Calculated volume per atom, transverse speed of sound and Poisson's ratio of crystals that contain chlorine

Below are the volume per atom, transverse speed of sound and Poisson's ratio of 11 crystals that contain chlorine, each obtained from a PET-OMAD-S calculation in UPET.

\begin{tabular}{lrrr}
\hline
crystal & volume per atom (Å³) & transverse speed of sound (km/s) & Poisson's ratio \\
\hline
LuBi2ClO4 (P4/mmm) & 16.35 & 2.29 & 0.234 \\
CaClF (P4/nmm) & 16.66 & 3.08 & 0.281 \\
Na4H3Cl (Pm-3m) & 17.37 & 3.25 & 0.217 \\
Ag5Br2Cl3 (Immm) & 21.25 & 1.18 & 0.423 \\
MgCdAsCl (P-6m2) & 25.01 & 1.96 & 0.356 \\
PbCl2 (fluorite) & 27.68 & 1.42 & 0.379 \\
K4BrCl3 (Pm-3m) & 31.69 & 2.03 & 0.273 \\
Ca2SbCl (P3m1) & 32.80 & 1.68 & 0.371 \\
CsPbCl3 (cubic perovskite) & 35.44 & 1.54 & 0.327 \\
Cs3Br2Cl (P-3m1) & 36.64 & 1.42 & 0.263 \\
K2ICl (P4/mmm) & 37.44 & 1.66 & 0.288 \\
\hline
\end{tabular}

A higher Poisson's ratio mostly goes with a lower transverse speed of sound in this table. Compare MgCdAsCl and Cs3Br2Cl: Poisson's ratio 0.356 against 0.263, transverse speed of sound 1.96 km/s against 1.42 km/s. Despite the higher Poisson's ratio, MgCdAsCl has the higher transverse speed of sound. Na4H3Cl has the highest transverse speed of sound in the table (3.25 km/s), and Ag5Br2Cl3 has the lowest transverse speed of sound (1.18 km/s).